**Computed values of band gap, volume per atom and density for crystals that contain oxygen**

Using r2SCAN in VASP, the band gap, volume per atom and density were calculated for 10 crystals that contain oxygen, and these values make up the table below.

| crystal | structure | band gap (eV) | volume per atom (Å³) | density (g/cm³) |
|---|---|---|---|---|
| ScSbO4 | I-4 | 4.27 | 26.436 | 2.415 |
| BaPdO2 | P4/mmm | 0.00 | 16.135 | 7.095 |
| Sr2PtSeO6 | C2/m | 2.42 | 15.010 | 6.032 |
| La4PtO8 | Cmmm | 2.25 | 14.486 | 7.748 |
| Ca2ZrSnO6 | Pm | 3.36 | 13.703 | 4.679 |
| K3TaNb2B2O12 | Amm2 | 2.68 | 13.156 | 4.403 |
| Sc2Hf2O7 | Fd-3m | 2.87 | 11.926 | 7.074 |
| YAsO4 | I4_1/a | 4.76 | 11.700 | 5.389 |
| Nb2WO6 | P4_2/mnm | 0.00 | 11.552 | 7.437 |
| SiSn3O8 | C2/m | 2.11 | 10.935 | 6.482 |

Comparing the volume per atom with the density, no clear relation between the two can be seen for these crystals. Density can be calculated by dividing the mean atomic mass by the volume per atom. If the mass is given in u and the volume in Å³, a factor of 1.6605 converts the quotient to g/cm³. At 26.436 Å³, the volume per atom of ScSbO4 is the largest in the table, whereas SiSn3O8 has the smallest volume per atom, with 10.935 Å³.